Listed here are 17 crystals that contain indium together with their transverse speed of sound and minimum optical phonon frequency, which were obtained from MACE-MPA-0+D3(BJ) calculations in MACE 0.3.16. Unlike the other columns, the mean atomic mass comes from the formula alone, not from the calculations.

\begin{tabular}{lrrrr}
\hline
crystal & structure & transverse speed of sound (km/s) & mean atomic mass (u) & min. optical phonon at Γ (cm⁻¹) \\
\hline
AlInBi2 & F-43m & 1.17 & 140 & 22 \\
InSb3Te4Se2 & Cm & 1.46 & 115 & 41 \\
AlGaIn3Sb5 & R3m & 1.90 & 105 & 25 \\
Lu2GaInSe6 & P-6m2 & 1.40 & 101 & -92 \\
In4SbAsP2 & P-42m & 2.04 & 90 & 49 \\
ScAl2InSe6 & Cm & 2.11 & 69 & 40 \\
AlIn2AsP2 & P3m1 & 2.59 & 66 & 47 \\
Al3In2As4P & Imm2 & 2.61 & 64 & 51 \\
NaCaIn3P4 & P-43m & 2.04 & 59 & 52 \\
YInCO & P6\_3mc & 2.97 & 58 & 48 \\
YScIn2N4 & C2/m & 3.69 & 52 & 102 \\
GaIn3Cu4O8 & C2/m & 2.41 & 50 & 57 \\
Y2ScInN4 & P2/m & 4.40 & 49 & 112 \\
ScInN2 & P3m1 & 2.85 & 47 & 112 \\
AlGa3In2N6 & Cm & 3.67 & 46 & 87 \\
AlGaIn2O6 & P-6m2 & 3.58 & 42 & 87 \\
InPO4 & I4\_1/amd & 3.46 & 35 & 96 \\
\hline
\end{tabular}

With 4.40 km/s, Y2ScInN4 shows the highest transverse speed of sound in the table, while the lowest transverse speed of sound, 1.17 km/s, belongs to AlInBi2. Crystals with a higher transverse speed of sound tend to have a lower mean atomic mass.

This does not hold for Y2ScInN4 compared with InPO4. With a higher transverse speed of sound, 4.40 km/s versus 3.46 km/s, Y2ScInN4 nonetheless has a higher mean atomic mass, 49 u versus 35 u. A mean transverse speed of sound of 3.65 km/s is found for the 4 entries that contain nitrogen, while the remaining entries give 2.29 km/s. Negative entries in the phonon table denote imaginary frequencies, which indicate that the structure is not stable in this form.